For 12 crystals that contain phosphorus, the table lists longitudinal speed of sound and Debye temperature as calculated at the LDA level in SIESTA 5.4.2.

```
crystal               longitudinal speed of sound (km/s)  elastic Debye temperature (K)
BP (zinc blende)                                  11.292                        1058.75
AlB2PN2 (Cm)                                       8.214                         701.20
RuP2 (Pnnm)                                        8.006                         657.90
GaBP2 (P-4m2)                                      7.862                         629.78
Zr2PC (P4/mmm)                                     7.611                         602.78
ScNiP (half-Heusler)                               7.274                         556.20
AlGaPN (Pmm2)                                      7.304                         550.46
NbP (I4_1md)                                       7.347                         546.64
Al2AsP (R3m)                                       6.672                         448.04
Ga3As2P (I-4m2)                                    5.329                         367.81
Ga2InAs2P (P3m1)                                   4.875                         318.78
In2AsP (P-4m2)                                     4.475                         269.03
```

As a rule, a higher longitudinal speed of sound goes with a higher Debye temperature in this table, with some exceptions. NbP and ScNiP go against this: NbP has the higher longitudinal speed of sound of the two (7.347 km/s against 7.274 km/s), yet its Debye temperature is lower (546.64 K against 556.20 K). Mean longitudinal speed of sound: 5.338 km/s for the 4 crystals that contain arsenic, 8.114 km/s for the rest.